### A table of minimum optical phonon frequency, shear modulus and elastic constant C11 for crystals that contain silicon

We calculated the minimum optical phonon frequency, shear modulus and elastic constant C11 of 7 crystals that contain silicon with non-SCC DFTB, using DFTB+ 25.1, and collect the results here.

```
crystal  structure  min. optical phonon at Γ (cm⁻¹)  shear modulus (GPa)  C11 (GPa)
SiO2        rutile                              210                  266        557
SiC       wurtzite                              274                  187        465
SiC            R3m                              103                  186        462
SiC         P6_3mc                              203                  186        461
Si3N4       P6_3/m                              133                  106        458
SiO2        P3_121                              111                   35         74
SiO2        P3_221                              111                   35         74
```

As a rule, the minimum optical phonon frequency is higher where the shear modulus is higher, with some exceptions. The trend does not hold for SiC (R3m) and Si3N4. With 186 GPa against 106 GPa, SiC (R3m) has the higher shear modulus, and still its minimum optical phonon frequency, at 103 cm⁻¹, is lower than that of Si3N4, at 133 cm⁻¹.

The crystals SiC (wurtzite) and SiC (P6_3mc) have nearly the same shear modulus, 187 GPa and 186 GPa, but clearly different values of minimum optical phonon frequency, 274 cm⁻¹ and 203 cm⁻¹. Of all the crystals listed, SiC (wurtzite) has the highest minimum optical phonon frequency (274 cm⁻¹) and SiC (R3m) the lowest (103 cm⁻¹).